The following table gathers the gap between filled and empty levels and maximum atomic spin moment of 12 point defects in crystals that contain nitrogen. All values come from calculations with revTPSS, carried out in VASP. The starting point for these calculations was a set of structures already relaxed with PBE.

```
crystal      crystal structure                                      defect  gap between filled and empty levels (eV)  max. spin moment of an atom (μB)
TaNbAl2N4O2                 P1                                       25% C                                     1.040                             0.330
Mg2SiGeN4                   Pc                   C-doped, cell of 32 atoms                                     0.716                             0.332
Zr3Ge3N8                    R3                Ge vacancy, cell of 27 atoms                                     0.273                             0.467
Al2GaN3                 P6_3mc  Al vacancy (site 2 of 2), cell of 47 atoms                                     0.133                             0.468
AlGaIn2N4                 P3m1                Ga vacancy, cell of 31 atoms                                     0.109                             0.495
Al2InN3                     Cm  Al vacancy (site 2 of 4), cell of 35 atoms                                     0.098                             0.457
Al2GaInN4               P222_1  Al vacancy (site 2 of 2), cell of 31 atoms                                     0.045                             0.488
LiZnN             half-Heusler            N interstitial, cell of 49 atoms                                     0.000                             0.333
Al3NO3                    R-3m                   C-doped, cell of 28 atoms                                     0.000                             0.366
Si3N4                   P6_3/m                Si vacancy, cell of 27 atoms                                     0.000                             0.690
Al3InN4                  P-43m                  Cd-doped, cell of 32 atoms                                     0.000                             0.117
Si5GeN8                    I-4                   B-doped, cell of 28 atoms                                     0.000                             0.072
```

Setting the gap between filled and empty levels beside the maximum atomic spin moment, we see no recognizable trend in the values of this table.